Below are the volume per atom, density and formation energy of 6 crystals of space group I-42m that contain phosphorus, all calculated in SevenNet at the SevenNet-l3i5 level.

```
crystal       volume per atom (Å³)  density (g/cm³)  formation energy (eV/atom)
AlGa3P4                     20.831              3.6                      -0.479
Li4VMnCo2P4                 13.793              3.8                      -0.674
AlIn3P4                     25.058              4.1                      -0.338
Mn6Ga2Fe6AsP                11.983              7.9                      -0.153
Th4AsP3Te4                  26.694              8.3                      -1.189
Th4As3PTe4                  27.291              8.6                      -1.182
```

Mn6Ga2Fe6AsP has the highest formation energy in the table, -0.153 eV/atom, and Th4AsP3Te4 the lowest, -1.189 eV/atom. The volume per atom mostly falls as the formation energy rises: a higher formation energy tends to come with a smaller volume per atom. The trend fails for AlIn3P4 against Li4VMnCo2P4. With the higher formation energy (-0.338 eV/atom against -0.674 eV/atom), AlIn3P4 has the larger volume per atom (25.058 Å³ against 13.793 Å³).